# Table of density and mean nearest-neighbour distance for crystals that contain titanium

Below are 11 crystals that contain titanium with their density and mean nearest-neighbour distance. The values come from calculations with AM05, run in VASP. The mean atomic mass is not a calculated result. It follows from the formula.

```
crystal            density (g/cm³)  mean atomic mass (u)  mean nearest-neighbour distance (Å)
Mg2TiO4 (P4_122)              3.54                    23                                1.951
TiC (zinc blende)             3.87                    30                                2.028
TiVCN (R3m)                   5.71                    31                                2.070
TiO (P-62m)                   5.25                    32                                2.002
SrTiFe2O6 (R32)               5.43                    34                                1.918
ZrTi5O6 (P-62m)               5.65                    36                                2.051
TiTaO4 (P-42_1m)              7.25                    49                                1.985
Ti2TaC3 (P-3m1)               8.44                    52                                2.167
Ba2TiSnO6 (Fm-3m)             6.70                    54                                2.163
TiPd (CsCl type)              8.36                    77                                2.710
TiSnPb2S6 (Amm2)              4.53                    77                                2.414
```

The mean atomic mass and the mean nearest-neighbour distance tend to rise together. A higher mean atomic mass mostly goes with a larger mean nearest-neighbour distance. TiTaO4 is an exception. Its mean atomic mass is higher than that of TiVCN (49 u against 31 u). But its mean nearest-neighbour distance is smaller: 1.985 Å against 2.070 Å. The largest value of the mean nearest-neighbour distance is 2.710 Å, for TiPd. The smallest is 1.918 Å, for SrTiFe2O6.